Table of defect formation energy and gap between filled and empty levels for point defects in crystals that contain sulfur

The table covers 12 point defects in crystals that contain sulfur. Their defect formation energy and gap between filled and empty levels were not measured but calculated, using r2SCAN as implemented in GPAW 26.7.0.

```
crystal,crystal structure,defect,defect formation energy (eV),gap between filled and empty levels (eV)
W2MoS6,–,"Mo vacancy, sheet, cell of 35 atoms",7.0,0.39
NaS,P6_3/mmc,"S-on-Na antisite (site 2 of 2), cell of 32 atoms",5.3,0.17
Y2CS,R-3m,"S vacancy, cell of 27 atoms",5.0,0.03
Cd4Hg2Se3S3,Cm,"Cd vacancy (site 4 of 4), cell of 23 atoms",3.9,0.00
Na3AgS2,Ibam,"S vacancy, cell of 23 atoms",3.8,1.46
Ga4In2SeS5,–,"S vacancy (site 1 of 5), sheet, cell of 35 atoms",3.5,0.96
RuGeS,Pmn2_1,"Ge vacancy, cell of 23 atoms",3.2,0.03
Hg2SeS,P-4m2,"Hg vacancy, cell of 31 atoms",2.3,0.00
ZnHgS2,P3m1,"Hg-on-Zn antisite, cell of 36 atoms",1.4,0.80
Bi2Sb2Te5S,–,"Te vacancy (site 3 of 5), sheet, cell of 19 atoms",1.3,0.54
Zn3BeS4,R3m,"Zn-on-Be antisite, cell of 32 atoms",0.2,3.16
YTlS2,R-3m,"Y-on-Tl antisite, cell of 28 atoms",-0.2,0.00
```

The highest defect formation energy in the table belonged to the Mo vacancy in W2MoS6 (7.0 eV), the lowest to the Y-on-Tl antisite in YTlS2 (-0.2 eV). The table showed no evident trend linking the defect formation energy to the gap between filled and empty levels.

The defects were neutral, and their energies are for atoms exchanged with the pure elements.